We calculated the volume per atom and density for 11 crystals that contain magnesium with PBE in the unnamed plane-wave code. The results are given in the table. We obtained the mean atomic mass from the formula of each crystal, not from the calculations.

```
crystal,mean atomic mass (u),volume per atom (Å³),density (g/cm³)
CsMg3 (Cu3Au type),51.46,38.2,2.2
Mg2I (Pnnm),58.50,35.0,2.8
Mg3Sb2 (P-3m1),63.29,26.6,4.0
MgZn3Te4 (P4/mmm),91.36,24.8,6.1
CaMg6V (Amm2),29.61,23.8,2.1
MgZn3Se3S (Pmn2_1),61.18,23.5,4.3
MgS (wurtzite),28.18,23.1,2.0
BaMg2H3 (P-3m1),31.49,15.8,3.3
Mg3Ge3N2 (P-3m1),39.85,15.8,4.2
Mg2H3 (P6/mmm),10.33,11.3,1.5
MgGe2N3 (P-3m1),35.26,10.3,5.7
```

When the crystals were compared by mean atomic mass and by density, a higher mean atomic mass was mostly matched by a higher density. For Mg2I compared with MgGe2N3, the tendency was reversed. The mean atomic mass was 58.50 u against 35.26 u, while the density was 2.8 g/cm³ against 5.7 g/cm³, so Mg2I had the higher mean atomic mass and still the lower density. We found Mg2I to be less dense than MgGe2N3 even though its atoms were heavier. Its volume per atom was 35.0 Å³, compared with 10.3 Å³ for MgGe2N3. Because density is the mean atomic mass divided by this volume, the larger volume of Mg2I accounted for the result. Of all entries, MgZn3Te4 had the highest density (6.1 g/cm³) and Mg2H3 the lowest density (1.5 g/cm³).